### Crystals that contain silicon: density and volume per atom

The table below lists the density and volume per atom of 18 crystals that contain silicon, calculated with PET-OMat-S+D3(BJ) in UPET 0.3.1. The mean atomic mass is derived from the formula alone and does not come from the calculations.

| crystal | structure | density (g/cm³) | volume per atom (Å³) | mean atomic mass (u) |
|---|---|---|---|---|
| SiC3 | P-6m2 | 2.27 | 11.702 | 16.03 |
| SiC | wurtzite | 3.24 | 10.276 | 20.05 |
| MgSiO3 | C2/m | 3.63 | 9.197 | 20.08 |
| Al2SiO5 | P-1 | 3.62 | 9.279 | 20.26 |
| Li4SiCS6 | C2 | 2.01 | 17.932 | 21.68 |
| Ti3SiO8 | R-3 | 4.58 | 9.045 | 24.97 |
| Mg2SiSnN4 | Aem2 | 4.26 | 12.246 | 31.43 |
| Si3Ge2SnN8 | Pm | 4.57 | 11.942 | 32.88 |
| SiGe2SnO8 | Pm | 5.92 | 9.821 | 35.00 |
| In2Si2O7 | C2/m | 4.92 | 12.213 | 36.16 |
| Si3PbC4 | P3m1 | 5.85 | 12.045 | 42.44 |
| SiSn3O8 | R-3 | 6.90 | 10.271 | 42.68 |
| HfSiC2 | P6_3mc | 7.34 | 13.051 | 57.65 |
| Hf3Si3P8 | C2 | 5.34 | 19.261 | 61.97 |
| SiPbC2 | P3m1 | 7.65 | 14.077 | 64.83 |
| SiGe2Sn | Cm | 4.89 | 24.777 | 73.01 |
| Os2Si3 | P-4c2 | 11.09 | 13.915 | 92.94 |
| ZrPtSi | Pnma | 10.88 | 15.999 | 104.80 |

In most cases, a crystal with a higher mean atomic mass also has a larger volume per atom. Comparing SiSn3O8 with Li4SiCS6 gives a counterexample. The mean atomic mass is higher for SiSn3O8 (42.68 u against 21.68 u), while the volume per atom is smaller (10.271 Å³ against 17.932 Å³).

SiGe2Sn shows the largest volume per atom, 24.777 Å³, whereas Ti3SiO8 shows the smallest, 9.045 Å³. The 6 crystals that contain oxygen have a mean volume per atom of 9.971 Å³, the remaining ones a mean of 14.769 Å³.